Using UPET and PET-OMAD-S, we calculated the density, bulk modulus and Poisson's ratio of 20 crystals of space group R-3m, and the table that follows lists them for each crystal.

| crystal | density (g/cm³) | bulk modulus (GPa) | Poisson's ratio |
|---|---|---|---|
| TaV2B6 | 7.83 | 262 | 0.179 |
| LiSbTe2 | 5.84 | 30 | 0.208 |
| ZrAl2B6 | 4.21 | 196 | 0.211 |
| LiAlO2 | 3.40 | 140 | 0.219 |
| NaSbN2 | 5.69 | 104 | 0.220 |
| Ga4C3 | 6.05 | 140 | 0.236 |
| Ca2PCl | 2.48 | 37 | 0.246 |
| Mg4TlSb | 4.56 | 42 | 0.248 |
| ZrHfN2 | 10.67 | 253 | 0.263 |
| TaNbC2 | 11.25 | 290 | 0.287 |
| Sc2GaIn2N5 | 6.72 | 191 | 0.297 |
| CsInS2 | 4.95 | 46 | 0.304 |
| VAuO2 | 8.82 | 59 | 0.319 |
| NbW4 | 17.16 | 265 | 0.328 |
| Ni3Pb2S2 | 9.00 | 66 | 0.337 |
| Ba2CuClO2 | 4.58 | 44 | 0.360 |
| YZn | 5.33 | 50 | 0.366 |
| ScAuO2 | 8.40 | 148 | 0.381 |
| Zr2AlRh4Bi | 10.30 | 148 | 0.395 |
| NbMo | 9.33 | 199 | 0.401 |

The density ranges from 2.48 g/cm³ for Ca2PCl up to 17.16 g/cm³ for NbW4. Crystals with a higher density tend to have a higher bulk modulus as well. Not every pair follows the trend. Compare VAuO2 and ZrAl2B6: the density is 8.82 g/cm³ for VAuO2 and 4.21 g/cm³ for ZrAl2B6, while the bulk modulus is 59 GPa and 196 GPa, so here the bulk modulus is lower for the crystal whose density is higher. If we split the table into the 3 crystals that contain niobium and the remaining ones, the mean density is 12.58 g/cm³ for the first group and 6.40 g/cm³ for the second.